Crystals that contain beryllium compared by elastic constant C13, linear thermal expansion coefficient at 300 K and band gap

The elastic constant C13, linear thermal expansion coefficient at 300 K and band gap of 17 crystals that contain beryllium were calculated with VASP 6.6.1 at the PBEsol level and are collected in the table.

```
crystal            C13 (GPa)  linear thermal expansion at 300 K (×10⁻⁶/K)  band gap (eV)
BeSnP2 (I-42d)          53.0                                          4.5          0.799
BeSnAs2 (I-42d)         45.7                                          5.3          0.587
BeSnSb2 (I-42d)         36.1                                          5.5          0.000
BeCd2Te2S (I-4m2)       44.6                                          6.2          0.932
Ta2Be (I4/mcm)         146.7                                          6.5          0.000
BeHgS2 (R3m)            53.0                                          6.5          0.827
MgZnBeTe3 (P3m1)        28.2                                          6.5          1.770
BeTe (wurtzite)         23.4                                          7.3          2.099
Zn2BeSe3 (I-4m2)        54.8                                          7.3          1.913
TiBeSi (P6_3/mmc)       89.7                                          7.6          0.000
TaBeSi (P6_3/mmc)      115.2                                          7.9          0.000
Hf3Be (P6_3/mmc)        85.6                                          8.2          0.000
BePd2 (I4/mmm)         141.9                                         10.6          0.000
CaBe2As2 (P-3m1)        34.6                                         11.1          0.563
BeCu (CsCl type)        67.1                                         13.2          0.000
LiBeSb (P4/nmm)         19.2                                         22.3          0.611
K4BeP2 (R-3m)            7.7                                         25.5          1.163
```

The elastic constant C13 ranges from 7.7 GPa for K4BeP2 to 146.7 GPa for Ta2Be. Crystals with a higher elastic constant C13 tend to have a smaller band gap. Compare Zn2BeSe3 and CaBe2As2: 54.8 GPa against 34.6 GPa for the elastic constant C13, but 1.913 eV against 0.563 eV for the band gap, so the band gap of Zn2BeSe3 is larger despite its higher elastic constant C13. A second case of this kind involves BeSnP2 and BeSnSb2: with an elastic constant C13 of 53.0 GPa against 36.1 GPa, BeSnP2 has the higher elastic constant C13 of the two, but a band gap of 0.799 eV, which is larger than the 0.000 eV found for BeSnSb2. The series BeSnP2 53.0 GPa, BeSnAs2 45.7 GPa, BeSnSb2 36.1 GPa changes one element down a group, and the elastic constant C13 decreases each time.

Band gaps calculated with PBEsol are usually smaller than measured ones.